We calculated the elastic constant C12 and transverse speed of sound of 7 crystals of space group R-3m with PET-OMAD-S, using UPET 0.3.1, and the results are collected in the following table.

```
crystal   C12 (GPa)  transverse speed of sound (km/s)
ZrVN2        176.55                               4.3
TaNbP2       131.15                               2.5
Ta2Nb3P5     131.15                               2.9
Y6ScGaN8     123.67                               3.9
CaZrBi2       31.86                               1.8
SnPbSe2       23.53                               1.7
Ba2PI         13.32                               1.7
```

The highest elastic constant C12 in the table is that of ZrVN2, at 176.55 GPa, whereas Ba2PI, at 13.32 GPa, has the lowest. In general, a higher transverse speed of sound is accompanied by a higher elastic constant C12. An exception is Y6ScGaN8: its transverse speed of sound (3.9 km/s) is higher than that of TaNbP2 (2.5 km/s), yet its elastic constant C12 (123.67 GPa) is lower than that of TaNbP2 (131.15 GPa).